The table covers 14 crystals of space group P6/mmm that contain boron. Its columns give the volumes per atom, as calculated with PBE in VASP. The mean atomic mass is not a calculated result. It follows from the chemical formula.

```json
[
  {"crystal": "LiSi2B3", "mean atomic mass (u)": 15.9, "volume per atom (Å³)": 17.4},
  {"crystal": "Ti4B", "mean atomic mass (u)": 40.5, "volume per atom (Å³)": 16.8},
  {"crystal": "HfB3", "mean atomic mass (u)": 52.7, "volume per atom (Å³)": 16.1},
  {"crystal": "BaB2", "mean atomic mass (u)": 53.0, "volume per atom (Å³)": 15.6},
  {"crystal": "SrB2", "mean atomic mass (u)": 36.4, "volume per atom (Å³)": 14.0},
  {"crystal": "CaB3", "mean atomic mass (u)": 18.1, "volume per atom (Å³)": 12.8},
  {"crystal": "CaB2", "mean atomic mass (u)": 20.6, "volume per atom (Å³)": 12.2},
  {"crystal": "NaB2", "mean atomic mass (u)": 14.9, "volume per atom (Å³)": 11.5},
  {"crystal": "InB5", "mean atomic mass (u)": 28.1, "volume per atom (Å³)": 11.0},
  {"crystal": "SiB3", "mean atomic mass (u)": 15.1, "volume per atom (Å³)": 8.6},
  {"crystal": "BeB", "mean atomic mass (u)": 9.9, "volume per atom (Å³)": 8.4},
  {"crystal": "ScB2N3", "mean atomic mass (u)": 18.1, "volume per atom (Å³)": 7.8},
  {"crystal": "B6N", "mean atomic mass (u)": 11.3, "volume per atom (Å³)": 7.2},
  {"crystal": "BO", "mean atomic mass (u)": 13.4, "volume per atom (Å³)": 7.2}
]
```

Only one element changes in the series CaB2 12.2 Å³, SrB2 14.0 Å³, BaB2 15.6 Å³. Each step down the group raises the volume per atom. Most crystals with a higher mean atomic mass also show a larger volume per atom.

Compare SrB2 and LiSi2B3. The mean atomic mass is 36.4 u for SrB2 and 15.9 u for LiSi2B3. The volume per atom is 14.0 Å³ for SrB2 and 17.4 Å³ for LiSi2B3. So SrB2 has the higher mean atomic mass but the smaller volume per atom. ScB2N3 and NaB2 likewise depart from the pattern. Although ScB2N3 has a higher mean atomic mass (18.1 u versus 14.9 u), its volume per atom is smaller (7.8 Å³ versus 11.5 Å³).